What follows is a table of 11 films that contain mercury. The band gap, mean nearest-neighbour distance and work function in it were calculated at the PBEsol level with Quantum ESPRESSO.

| crystal | crystal structure | film | band gap (eV) | mean nearest-neighbour distance (Å) | work function (eV) |
|---|---|---|---|---|---|
| Sr4AuHgC2(001) | – | 10 Å, Hg at the surface | 0.00 | 2.6959 | 2.89 |
| Ca3MgHg(100) | – | 8 Å, Mg at the surface | 0.00 | 3.1486 | 3.06 |
| Ca3Hg2(100) | P4/mbm | 12.6 Å | 0.00 | 3.1219 | 3.06 |
| CaHgSb(10-10) | P-62m | 13.8 Å | 0.00 | 3.0216 | 3.32 |
| InHg2(100) | I4/mmm | 5.5 Å | 0.00 | 3.1211 | 3.93 |
| CdNiHg2Pb2(11-20) | R-3m | 4.6 Å | 0.00 | 2.6396 | 4.11 |
| HgTe(100) | I-4m2 | 11.8 Å | 0.00 | 2.9946 | 4.53 |
| ZnBeHg2(001) | P2_1 | 18.8 Å | 0.00 | 2.3870 | 4.57 |
| ZnCu2Hg(110) | Pmmm | 6.4 Å | 0.00 | 2.5499 | 4.74 |
| HgRu2Si(110) | P4/mmm | 6.2 Å | 0.00 | 2.5324 | 4.82 |
| MgHgS2(110) | P4/mmm | 8.0 Å | 0.00 | 2.6197 | 4.84 |

As a rough rule, crystals with a larger work function here tend to have a smaller mean nearest-neighbour distance, though not in every case. Compare InHg2(100) with Sr4AuHgC2(001). Although InHg2(100) has the larger work function, 3.93 eV against 2.89 eV, its mean nearest-neighbour distance of 3.1211 Å is larger than that of Sr4AuHgC2(001), 2.6959 Å.

HgTe(100) and ZnBeHg2(001) have nearly the same work function (4.53 eV and 4.57 eV), but their mean nearest-neighbour distance differs clearly: 2.9946 Å against 2.3870 Å. If you sort by mean nearest-neighbour distance, Ca3MgHg(100) comes out on top with 3.1486 Å and ZnBeHg2(001) at the bottom with 2.3870 Å.